The table below lists the electron affinity, band gap and ionisation energy of 16 sheets that contain chlorine, all calculated with LDA in GPAW. Before the calculations, the structures were relaxed with a different method, PBE+D3(BJ).

\begin{tabular}{lrrrr}
\hline
crystal & form & electron affinity (eV) & band gap (eV) & ionisation energy (eV) \\
\hline
CdCl2 & parallel, Cl over a deeper Cl & 4.687 & 3.445 & 8.1 \\
MgCdCl4 & 2 layers & 4.361 & 3.883 & 8.2 \\
InAgCl4 & 2 layers & 5.087 & 1.722 & 6.8 \\
MgCl2 & 4 layers & 2.861 & 5.349 & 8.2 \\
LiGaCl4 & 3 layers & 4.930 & 3.001 & 7.9 \\
ZrTiN2Cl2 & single layer & 5.944 & 1.132 & 7.1 \\
TiCdCl6 & single layer & 6.047 & 1.916 & 8.0 \\
AlGaCl6 & single layer & 4.345 & 3.744 & 8.1 \\
ZnCdCl4 & 3 layers & 4.458 & 3.618 & 8.1 \\
CdHgCl4 & single layer & 5.132 & 2.687 & 7.8 \\
ZnCd2Cl6 & single layer & 4.178 & 3.940 & 8.1 \\
AlAgCl4 & 4 layers & 3.981 & 2.636 & 6.6 \\
MgZnCl4 & 2 layers & 3.837 & 4.227 & 8.1 \\
YCl3 & 2 layers & 3.854 & 4.523 & 8.4 \\
TiNiCl6 & single layer & 5.951 & 1.037 & 7.0 \\
MnPbI2Cl2 & 2 layers & 4.529 & 1.491 & 6.0 \\
\hline
\end{tabular}

There is a general tendency for the ionisation energy to be higher where the band gap is larger. AlAgCl4 and ZrTiN2Cl2 run against this tendency. Although the band gap of AlAgCl4 is larger, 2.636 eV as against 1.132 eV, its ionisation energy (6.6 eV) is lower than that of ZrTiN2Cl2 (7.1 eV). A further case is CdHgCl4 compared with TiCdCl6: the band gap of CdHgCl4 is larger (2.687 eV against 1.916 eV), and still its ionisation energy of 7.8 eV is lower than the 8.0 eV found for TiCdCl6. The largest band gap in the table belongs to MgCl2, at 5.349 eV, while TiNiCl6 has the smallest, at 1.037 eV. For the 3 crystals that contain titanium, the mean band gap comes to 1.362 eV, and for the rest it comes to 3.405 eV.